Calculations with MACE-MPA-0+D3(BJ) in MACE 0.3.16 gave the shear modulus and mean nearest-neighbour distance of 14 crystals of three elements. These values are collected in the table. The column of mean atomic mass is not output of the calculations. It is taken from the formula.

```
crystal,shear modulus (GPa),mean nearest-neighbour distance (Å),mean atomic mass (u)
Al2CdTe4 (spinel),16.47,2.791,96.68
NiIBr (R3m),12.06,2.604,88.50
Lu3NbO7 (Cmcm),78.05,2.073,66.35
BaSnO3 (cubic perovskite),87.54,2.251,60.81
GdGaO3 (R3c),43.01,2.026,54.99
TaSbO5 (Pmmm),69.28,1.950,54.67
ScInN2 (Imma),119.47,2.261,46.95
BaTiO3 (R3m),64.17,2.063,46.64
NaSbO3 (P4/mbm),99.08,2.074,38.55
Ge2CO2 (I-4m2),58.40,1.863,37.85
NaNbO3 (P4/mbm),99.13,2.102,32.78
HfSi5N8 (R-3m),216.53,1.840,30.78
TiSi3O8 (P2/m),185.00,1.798,21.68
AlHO2 (Pnnm),156.11,1.386,15.00
```

Crystals with a higher mean atomic mass mostly have a lower shear modulus. BaSnO3 and Ge2CO2 break the tendency. With 60.81 u, the mean atomic mass of BaSnO3 is higher than the 37.85 u of Ge2CO2. Its shear modulus, 87.54 GPa, is higher than the 58.40 GPa of Ge2CO2.